For 13 crystals of three elements, the minimum direct gap and effective electron mass were calculated with HSE06, using the unnamed plane-wave code. The results are given in the following table. Before these calculations, the structures were relaxed with r2SCAN. The mean atomic mass given in the table was not a result of the calculations but followed directly from the chemical formula.

\begin{tabular}{lrrr}
\hline
crystal & minimum direct gap (eV) & mean atomic mass (u) & electron mass (mₑ) \\
\hline
Sc2GeTe4 (I-4m2) & 0.825 & 96.1 & 0.4 \\
In4AsP3 (R3m) & 0.998 & 78.4 & 0.1 \\
Zn3HgS4 (P3m1) & 1.884 & 65.6 & 0.2 \\
Hf3SnO8 (Cmmm) & 3.726 & 65.2 & 0.6 \\
Hf3TiO8 (Cmmm) & 3.276 & 59.3 & 1.5 \\
Ga4AsP3 (R3m) & 2.130 & 55.8 & 0.3 \\
MgCdO2 (P4/nmm) & 2.982 & 42.2 & 0.3 \\
Li2PbF6 (P321) & 5.499 & 37.2 & 0.9 \\
Al4AsP3 (R3m) & 3.014 & 34.5 & 0.3 \\
Li2SnF6 (P321) & 7.968 & 27.4 & 0.8 \\
B4AsP3 (R3m) & 3.582 & 26.4 & 0.3 \\
Li2GeF6 (P321) & 9.095 & 22.3 & 0.8 \\
Li2SiF6 (P321) & 11.025 & 17.3 & 0.7 \\
\hline
\end{tabular}

The largest minimum direct gap in the table was found for Li2SiF6 (11.025 eV), the smallest for Sc2GeTe4 (0.825 eV). In most cases, a higher mean atomic mass was accompanied by a smaller minimum direct gap. An exception to this tendency was Hf3SnO8: its mean atomic mass was higher than that of MgCdO2 (65.2 u against 42.2 u), yet its minimum direct gap was larger (3.726 eV against 2.982 eV). In the series B4AsP3 3.582 eV, Al4AsP3 3.014 eV, Ga4AsP3 2.130 eV, In4AsP3 0.998 eV, where a single element was replaced by the next one down its group, the minimum direct gap fell at each step. Separating the 4 crystals that contain fluorine from the others gave a mean minimum direct gap of 8.397 eV for the former and 2.491 eV for the latter.